Calculations with PBEsol in VASP 6.6.1 supplied the formation energy, band gap and mean nearest-neighbour distance shown for the 12 crystals that contain magnesium in this table.

\begin{tabular}{lrrr}
\hline
crystal & formation energy (eV/atom) & band gap (eV) & mean nearest-neighbour distance (Å) \\
\hline
MgZr4O8 (R-3m) & -3.027 & 0.00 & 2.132 \\
MgO (R-3m) & -2.765 & 4.03 & 2.105 \\
Y2MgSnO6 (P4/mmm) & -2.555 & 2.30 & 2.070 \\
Mg2ZrSnO6 (I4/m) & -2.373 & 2.16 & 2.080 \\
Mg2ZnCdW4O16 (C2) & -2.227 & 3.10 & 1.889 \\
MgZn3O4 (R-3m) & -1.742 & 1.51 & 2.123 \\
MgZn2Se3 (P3m1) & -0.836 & 1.43 & 2.467 \\
MgP4 (P2\_1/c) & -0.325 & 0.36 & 2.268 \\
Sr3CaMg8 (P3m1) & -0.103 & 0.00 & 3.304 \\
Mg3Pb (P6\_3/mmc) & -0.073 & 0.00 & 3.156 \\
MgIn2 (Cmmm) & -0.043 & 0.00 & 3.022 \\
Mg2In3As3 (P4mm) & -0.021 & 0.00 & 2.939 \\
\hline
\end{tabular}

Of the crystals in the table, Sr3CaMg8 has the largest mean nearest-neighbour distance, at 3.304 Å, and Mg2ZnCdW4O16 has the smallest, at 1.889 Å. As a rule, though with exceptions, a crystal whose mean nearest-neighbour distance is larger has a smaller band gap. Not every pair follows it, however. For MgO the mean nearest-neighbour distance is 2.105 Å and for Y2MgSnO6 it is 2.070 Å, so MgO has the larger mean nearest-neighbour distance, but its band gap of 4.03 eV is larger than the 2.30 eV found for Y2MgSnO6. A near match in mean nearest-neighbour distance (2.132 Å for MgZr4O8, 2.105 Å for MgO) does not carry over to the band gap, which is 0.00 eV for MgZr4O8 and 4.03 eV for MgO.